## Elastic constant C44, density, elastic constant C33 and birefringence of crystals that contain hafnium

Calculations with PBEsol in VASP provided the elastic constant C44, density, elastic constant C33 and birefringence of the 11 crystals that contain hafnium in the table.

| crystal | structure | C44 (GPa) | density (g/cm³) | C33 (GPa) | birefringence, extraordinary less ordinary index |
|---|---|---|---|---|---|
| Hf2SiSnO8 | I-4m2 | 54.5 | 7.39 | 446.3 | 0.1306 |
| HfSiGeSnO8 | I-4m2 | 82.8 | 6.55 | 438.6 | 0.0833 |
| CaHf2PbO6 | P4/mmm | 50.9 | 8.53 | 371.3 | -0.0192 |
| BaCaHf2O6 | P4/mmm | 66.9 | 7.55 | 365.3 | 0.0023 |
| Hf2SiGeO8 | I-4 | 83.7 | 8.19 | 356.3 | -0.0402 |
| BaHf2SnO6 | P4/mmm | 72.7 | 8.39 | 353.8 | -0.0458 |
| Ba2HfPbO6 | I4/m | 20.8 | 8.46 | 266.8 | 0.0210 |
| MgHfZnSnO6 | R3 | 83.5 | 7.09 | 258.5 | -0.0417 |
| MgHfO3 | R-3 | 72.2 | 7.34 | 231.2 | -0.1486 |
| Sr2HfTiO6 | P4mm | 83.2 | 6.42 | 230.9 | -0.0676 |
| MgHfSe3 | R-3 | 28.5 | 6.25 | 103.5 | -0.1179 |

Among the listed crystals, the birefringence is highest for Hf2SiSnO8 (0.1306) and lowest for MgHfO3 (-0.1486). In general, the birefringence is higher where the elastic constant C33 is higher. One deviation concerns CaHf2PbO6 and Ba2HfPbO6: with 371.3 GPa against 266.8 GPa, CaHf2PbO6 has the higher elastic constant C33, yet its birefringence, -0.0192, is lower than the 0.0210 of Ba2HfPbO6. The mean birefringence is -0.1027 over the 3 entries that contain magnesium and 0.0080 over all other entries.